The table below lists the mean nearest-neighbour distance and density of states near the Fermi level of 11 crystals of three elements, all calculated with mBEEF in VASP.

```
crystal   structure  mean nearest-neighbour distance (Å)  DOS within 0.2 eV of the Fermi level (states/eV per atom)
TiCo2Ge     Heusler                                2.506                                                       0.20
Ti3VC4       I4/mmm                                2.126                                                       0.30
Zr2WSi2      P4/mbm                                2.543                                                       0.33
GaNi4Ge3      Im-3m                                2.510                                                       0.37
ZrTaN        P4/nmm                                2.148                                                       0.45
NbAl3Mo4     P4/mmm                                2.619                                                       0.62
TiTaSi        P-62m                                2.553                                                       0.72
Ta2AlRu3     P4/mmm                                2.656                                                       0.75
TiTaW2      Heusler                                2.741                                                       1.10
Nb6AlIn        Pm-3                                2.610                                                       1.27
Ti3NbMo4     P4/mmm                                2.729                                                       1.35
```

In this set, no crystal has a mean nearest-neighbour distance above that of TiTaW2 (2.741 Å), and none has one below that of Ti3VC4 (2.126 Å). On the whole, a larger mean nearest-neighbour distance goes with a higher density of states near the Fermi level in this table. Check Zr2WSi2 and ZrTaN for yourself. Zr2WSi2 has the larger mean nearest-neighbour distance (2.543 Å, against 2.148 Å for ZrTaN), yet its density of states near the Fermi level (0.33 states/eV per atom) is lower than that of ZrTaN (0.45 states/eV per atom).